Formation energy, band gap and volume per atom across crystals that contain magnesium

Take 9 crystals that contain magnesium. Their formation energy, band gap and volume per atom were worked out with PBEsol in VASP 6.6.1, and that is what the table shows. Keep in mind that the mean atomic mass is fixed by the formula and isn't calculated.

| crystal | structure | formation energy (eV/atom) | band gap (eV) | volume per atom (Å³) | mean atomic mass (u) |
|---|---|---|---|---|---|
| MgHgSe2 | P6_3mc | -0.693 | 0.222 | 27.6 | 95.71 |
| Mg6Te3Se2S | Pm | -1.029 | 1.853 | 28.8 | 59.89 |
| Mg3Ag | P6_3/mmc | -0.125 | 0.000 | 19.5 | 45.20 |
| MgZn3S4 | Pmc2_1 | -0.956 | 2.341 | 20.0 | 43.59 |
| Mg2CdSnO4 | Imm2 | -1.686 | 0.755 | 16.0 | 42.97 |
| MgZn6O7 | C2/m | -1.588 | 1.160 | 9.7 | 37.76 |
| Mg2ZnP2 | I4/mmm | -0.316 | 0.000 | 20.7 | 35.19 |
| Mg2ScGa3O8 | R-3m | -2.505 | 3.263 | 10.8 | 30.77 |
| Mg3NCl3 | Pm-3m | -1.274 | 2.435 | 16.5 | 27.61 |

Of all the crystals here, the volume per atom is largest for Mg6Te3Se2S (28.8 Å³) and smallest for MgZn6O7 (9.7 Å³). There is a tendency here: where the volume per atom is larger, the formation energy is usually higher too.

The tendency does not hold for every pair. Mg6Te3Se2S has the larger volume per atom (28.8 Å³ against 19.5 Å³ for Mg3Ag), yet its formation energy of -1.029 eV/atom is lower than that of Mg3Ag, at -0.125 eV/atom. If you split the table, the 3 crystals that contain oxygen come to a mean volume per atom of 12.2 Å³, and the rest to 22.2 Å³.